For 10 films with (100) faces, the table reports the density of states near the Fermi level, work function and mean nearest-neighbour distance, computed at the r2SCAN level in the unnamed plane-wave code.

| crystal | crystal structure | film | DOS within 0.2 eV of the Fermi level (states/eV per atom) | work function (eV) | mean nearest-neighbour distance (Å) |
|---|---|---|---|---|---|
| TlCu2Se2(100) | I4/mmm | 3.8 Å | 0.310 | 5.15 | 2.4808 |
| PtSi(100) | Pnma | 11.2 Å | 0.237 | 5.03 | 2.3862 |
| RuB2(100) | Pmmn | 10.0 Å | 0.266 | 5.00 | 1.8985 |
| NiRhAs(100) | P4/nmm | 12.4 Å | 0.417 | 4.88 | 2.3501 |
| VCoB2(100) | I-4m2 | 5.9 Å | 0.661 | 4.56 | 1.9316 |
| Al4Cu3(100) | C2/m | 4.3 Å | 0.334 | 4.42 | 2.5628 |
| NbW8(100) | – | 10 Å, W at the surface | 0.656 | 4.37 | 2.6476 |
| TaW(100) | – | 11 Å, Ta at the surface | 1.026 | 4.00 | 2.7014 |
| Ti2N(100) | I4_1/amd | 4.1 Å | 0.492 | 3.36 | 2.0577 |
| CaNiGe(100) | P4/nmm | 12.4 Å | 0.665 | 3.26 | 2.5266 |

The density of states near the Fermi level and the work function broadly move in opposite directions: where the density of states near the Fermi level is higher, the work function is usually smaller. The tendency does not hold for VCoB2(100) and Ti2N(100). Although the density of states near the Fermi level of VCoB2(100) is higher (0.661 states/eV per atom compared with 0.492 states/eV per atom), its work function, 4.56 eV, is larger than that of Ti2N(100), 3.36 eV. VCoB2(100) and CaNiGe(100) differ little in the density of states near the Fermi level, at 0.661 states/eV per atom and 0.665 states/eV per atom, but their work function, 4.56 eV and 3.26 eV, is distinctly different.